This page gives calculated band gap, minimum optical phonon frequency and maximum zone-centre phonon frequency without LO shift for 10 crystals that contain sulfur. The calculations were done in GPAW at the PBEsol level.

| crystal | structure | band gap (eV) | min. optical phonon at Γ (cm⁻¹) | max. phonon at Γ, no LO shift (cm⁻¹) |
|---|---|---|---|---|
| Ga3SbS4 | I4/mmm | 0.000 | 68.9 | 199.48 |
| Hg2SeS | P4/mmm | 0.000 | 37.5 | 202.56 |
| Cd3TeSeS | Cm | 0.420 | 38.8 | 264.03 |
| Cd2SeS | R3m | 0.601 | 37.0 | 264.73 |
| Cd4TeS3 | P3m1 | 0.000 | 25.6 | 287.50 |
| NiS | NiAs type | 0.000 | 94.9 | 292.04 |
| BaSeS | Cc | 0.902 | 54.7 | 328.94 |
| RuS2 | Pa-3 | 0.480 | 178.6 | 438.27 |
| LiGaS2 | P3m1 | 0.542 | 71.7 | 472.02 |
| CaSO4 | F-43m | 5.177 | -29.9 | 1104.42 |

On the whole, the maximum zone-centre phonon frequency without LO shift and the band gap go up together: a higher maximum zone-centre phonon frequency without LO shift tends to come with a larger band gap. NiS and Cd3TeSeS do not follow this. The maximum zone-centre phonon frequency without LO shift of NiS is higher (292.04 cm⁻¹ versus 264.03 cm⁻¹), but its band gap of 0.000 eV is smaller than the 0.420 eV of Cd3TeSeS. We see this again for RuS2 compared with Cd2SeS: the maximum zone-centre phonon frequency without LO shift is 438.27 cm⁻¹ for RuS2 and 264.73 cm⁻¹ for Cd2SeS, so RuS2 has the higher maximum zone-centre phonon frequency without LO shift, but the band gap of RuS2 is smaller at 0.480 eV versus 0.601 eV.

The table lists imaginary phonon frequencies as negative values. Any of those means this form of the structure is not stable.